# Mean nearest-neighbour distance and band gap of sheets that contain gallium

For 11 sheets that contain gallium I calculated mean nearest-neighbour distance and band gap with rVV10. The runs were done in the unnamed plane-wave code, and the results are in the table.

<table>
<tr><th>crystal</th><th>form</th><th>mean nearest-neighbour distance (Å)</th><th>band gap (eV)</th></tr>
<tr><td>GaNiS2Br2</td><td>2 layers</td><td>2.40</td><td>0.000</td></tr>
<tr><td>Ga2TeSe</td><td>single layer</td><td>2.55</td><td>1.056</td></tr>
<tr><td>Ga2GeTe4</td><td>2 layers</td><td>2.83</td><td>0.000</td></tr>
<tr><td>GaInSbN</td><td>single layer</td><td>2.22</td><td>0.000</td></tr>
<tr><td>GaInS2</td><td>4 layers</td><td>2.47</td><td>0.588</td></tr>
<tr><td>Ga2AsI</td><td>2 layers</td><td>2.60</td><td>0.000</td></tr>
<tr><td>Al2GaTe3</td><td>2 layers</td><td>2.61</td><td>1.378</td></tr>
<tr><td>GaIn5Se6</td><td>single layer</td><td>2.64</td><td>1.264</td></tr>
<tr><td>TiGaCl6</td><td>single layer</td><td>2.42</td><td>0.307</td></tr>
<tr><td>GaSe</td><td>2 layers</td><td>2.50</td><td>1.070</td></tr>
<tr><td>GaS</td><td>single layer</td><td>2.37</td><td>2.054</td></tr>
</table>

Sorted by mean nearest-neighbour distance, the band gap values are scattered without a clear pattern. The mean nearest-neighbour distance of Ga2AsI (2.60 Å) is close to that of Al2GaTe3 (2.61 Å). Their band gap values, 0.000 eV and 1.378 eV, are not.